Computed effective electron mass, effective hole mass and band gap in crystals of space group R-3

For 10 crystals of space group R-3 I calculated the effective electron mass, effective hole mass and band gap with PBE, using CP2K 2026.2. The results are in the table. I used structures that had been relaxed beforehand with PBEsol.

```
crystal     electron mass (mₑ)  hole mass (mₑ)  band gap (eV)
LiTa2CuO6                 0.63           2.411           0.96
Li2NbBiO6                 0.67           2.224           1.50
SnSiO3                    0.84           0.445           1.78
LiTa2AgO6                 0.56           1.639           2.07
HfWH2O6                   0.65           0.813           2.21
Na2WSnO6                  0.56           3.309           2.80
Li2TaSbO6                 0.63           2.041           3.00
Lu3GaO6                   0.41           1.973           3.90
Lu6AlGaO12                0.46           1.996           4.10
Lu3AlO6                   0.40           2.042           4.49
```

The effective electron mass and the band gap tended to move in opposite directions: where the effective electron mass was larger, the band gap was mostly smaller. One exception was SnSiO3: its effective electron mass was larger than that of LiTa2CuO6 (0.84 mₑ against 0.63 mₑ), yet its band gap was larger (1.78 eV against 0.96 eV).

SnSiO3 had the largest effective electron mass in the table (0.84 mₑ), and Lu3AlO6 had the smallest effective electron mass (0.40 mₑ). Taking only the 3 crystals that contain lutetium, I got a mean effective electron mass of 0.42 mₑ. The others gave a mean of 0.65 mₑ.